The table below lists 12 films with (100) faces with their work function and density of states near the Fermi level. All values were calculated with optB88-vdW in VASP 6.6.1. The geometries come from an earlier relaxation with PBE.

| crystal | crystal structure | film | work function (eV) | DOS within 0.2 eV of the Fermi level (states/eV per atom) |
|---|---|---|---|---|
| PtSi(100) | Pnma | 11.3 Å | 5.2 | 0.3 |
| VW(100) | Cmmm | 10.8 Å | 4.3 | 1.4 |
| Cs2ZrAsP(100) | Immm | 10.4 Å | 3.1 | 0.9 |
| Pt2SiGe(100) | Pmn2_1 | 3.7 Å | 5.1 | 0.5 |
| Ag3Sb(100) | Pmmn | 9.8 Å | 4.7 | 0.2 |
| Ni3AuPt(100) | – | 8 Å, Au at the surface | 5.3 | 1.6 |
| TiPdSi2(100) | Pmn2_1 | 7.8 Å | 4.8 | 0.6 |
| NbMo(100) | Cmmm | 9.7 Å | 4.0 | 1.3 |
| NiPdGe2(100) | Pmn2_1 | 14.3 Å | 4.8 | 0.4 |
| Cu3Ag3Sb2(100) | – | 9 Å, Ag at the surface | 4.6 | 0.3 |
| Cu3Sb(100) | – | 9 Å, Cu at the surface | 4.6 | 0.3 |
| Al5Co2(100) | C2/m | 8.4 Å | 4.5 | 0.4 |

In this table there is no clear relation between density of states near the Fermi level and work function. Ni3AuPt(100) comes out on top in work function, at 5.3 eV, while Cs2ZrAsP(100) sits at the bottom with 3.1 eV.